**A table of point defects in crystals that contain palladium and their substitution energy, change in volume per atom and distance to the site's neighbours**

This table covers 16 point defects in crystals that contain palladium. Its columns show the substitution energy, change in volume per atom and distance to the site's neighbours. Each value is the result of a calculation with PET-OMAD-S, done in UPET 0.3.1.

| crystal | crystal structure | defect | substitution energy (eV) | change in volume (%) | mean distance to neighbours (Å) |
|---|---|---|---|---|---|
| GaPd5As | P4/mmm | Zn-doped, cell of 28 atoms | 0.553 | −0.125 | 2.756 |
| In3Pd2 | P-3m1 | Cd-doped, cell of 30 atoms | 0.199 | −0.152 | 2.775 |
| Pd3P | Pnma | Te-doped, cell of 32 atoms | 1.990 | 3.107 | 2.611 |
| LiPdPt6 | P4/mmm | Ga-doped, cell of 32 atoms | −0.237 | 0.652 | 2.725 |
| HgPd | P4/mmm | Al-doped, cell of 32 atoms | −1.100 | −0.888 | 2.811 |
| LiMgHgPd | F-43m | Au-doped, cell of 32 atoms | −0.069 | −0.642 | 2.750 |
| ZnPd | P4/mmm | In-doped, cell of 32 atoms | 1.627 | 1.817 | 2.770 |
| PdTe2 | Pa-3 | Bi-doped, cell of 24 atoms | −0.183 | 0.368 | 2.830 |
| PdSbS | P2_13 | Sn-doped, cell of 24 atoms | −0.423 | −0.387 | 2.617 |
| TiPdGe | P-62m | Sb-doped, cell of 27 atoms | 0.672 | 2.259 | 2.682 |
| ScTaPd6 | P4/mmm | Zr-doped, cell of 32 atoms | 0.493 | 0.272 | 2.803 |
| PdTeSe | P3m1 | P-doped, cell of 27 atoms | 0.510 | −0.927 | 2.438 |
| Pd | fcc | V-doped, cell of 27 atoms | −1.782 | −0.613 | 2.688 |
| Ti3Pd5 | P4/mmm | In-doped, cell of 32 atoms | 0.357 | 1.178 | 2.788 |
| SrZnPdSi2 | I-4m2 | In-doped, cell of 25 atoms | 0.434 | 1.887 | 2.631 |
| NiPdSi2 | P2_1/m | In-doped, cell of 32 atoms | 3.031 | 2.628 | 2.712 |

Sort the crystals by change in volume per atom, and the substitution energy mostly climbs along with it. Not every crystal fits. Ga-doped LiPdPt6 has a larger change in volume per atom than P-doped PdTeSe, 0.652 % against −0.927 %. Yet its substitution energy is lower, −0.237 eV against 0.510 eV. At the top for change in volume per atom stands Te-doped Pd3P, with 3.107 %. At the bottom stands P-doped PdTeSe, with −0.927 %. These are neutral defects. The energies count atoms as coming from, or going to, the pure elements.